We consider 11 crystals of space group P4mm that contain tungsten. Their densities were calculated with VASP at the PBE level and are listed below. The column with the mean atomic mass requires no calculation, since it is determined by the formula alone.

```
crystal     mean atomic mass (u)  density (g/cm³)
WSO6                          39            5.110
WSeO6                         45            5.276
WTeO6                         51            6.078
ReW2MoO12                     53            6.178
V2CrWN2                       61            9.627
TiCu2W                        90           10.435
Ta3Cr3W2N4                    94           13.560
WMoSe6                        94            4.146
TiCoRuW                       98           11.624
TiTaW2                       149           14.811
Au3Pt3W2                     193           19.346
```

On the whole, the crystals with the higher density are also those with the higher mean atomic mass. Not every pair follows this pattern. For ReW2MoO12 the density is 6.178 g/cm³ and for WMoSe6 it is 4.146 g/cm³, so ReW2MoO12 has the higher density, yet the mean atomic mass of ReW2MoO12, 53 u, is lower than the 94 u of WMoSe6. That WMoSe6 is less dense than ReW2MoO12, even with heavier atoms, follows from the greater room its atoms take up: the volume per atom is 37.733 Å³ for WMoSe6 and 14.143 Å³ for ReW2MoO12. Along WSO6 5.110 g/cm³, WSeO6 5.276 g/cm³, WTeO6 6.078 g/cm³, where one element descends its group, the density rises steadily.